Crystals that contain titanium: density and mean nearest-neighbour distance

We report calculated density and mean nearest-neighbour distance for 8 crystals that contain titanium. Calculations used vdW-DF-cx in SIESTA.

| crystal | density (g/cm³) | mean nearest-neighbour distance (Å) |
|---|---|---|
| HfTiO4 (I-4m2) | 6.3 | 1.9834 |
| TiC (rock salt) | 5.0 | 2.1566 |
| Zr2Hf2TiWN6 (C2) | 10.7 | 2.1975 |
| ZrHfTiN3 (Imm2) | 9.0 | 2.1977 |
| TiNiGe (Pnma) | 7.2 | 2.4427 |
| Ti3Ir (Pm-3n) | 9.1 | 2.5578 |
| ZrTiGe2 (P4/mmm) | 6.3 | 2.6598 |
| TiMo4Te6Se4 (P3m1) | 7.2 | 2.6670 |

Zr2Hf2TiWN6 has the highest density in the table (10.7 g/cm³), and TiC has the lowest density (5.0 g/cm³). No correlation between mean nearest-neighbour distance and density can be identified from these values.